## Table of maximum gap near the Fermi level and substitution energy for niobium-doped crystals

For 7 niobium-doped crystals, the maximum gap near the Fermi level and substitution energy given below were calculated with PBE using GPAW.

| crystal | crystal structure | defect | max. gap near the Fermi level (eV) | substitution energy (eV) |
|---|---|---|---|---|
| WMoO6 | P4mm | Nb-doped, −1.5% biaxial strain in the (001) plane, cell of 32 atoms | 0.405 | -0.046 |
| BaTiFe2O6 | R3 | Nb-doped, cell of 40 atoms | 0.841 | 0.392 |
| WO3 | P-42_1m | Nb-doped, cell of 32 atoms | 1.279 | 0.079 |
| TiGe2SnO6 | R3m | Nb-doped, cell of 40 atoms | 1.339 | 1.188 |
| WTeO6 | R-3 | Nb-doped, +1% biaxial strain in the (0001) plane, cell of 32 atoms | 1.630 | -0.019 |
| Ba2MgWO6 | Fm-3m | Nb-doped, cell of 40 atoms | 2.863 | 0.438 |
| ZrO2 | P4_2/nmc | Nb-doped, cell of 24 atoms | 3.314 | 3.311 |

Nb-doped WMoO6 has the lowest substitution energy (-0.046 eV), and Nb-doped ZrO2 the highest (3.311 eV). A larger maximum gap near the Fermi level tends to go with a higher substitution energy. Although the maximum gap near the Fermi level of Nb-doped WTeO6 is larger than that of Nb-doped BaTiFe2O6 (1.630 eV against 0.841 eV), its substitution energy is lower (-0.019 eV against 0.392 eV). All defects are neutral. Their energies are given for atoms exchanged with the pure elements.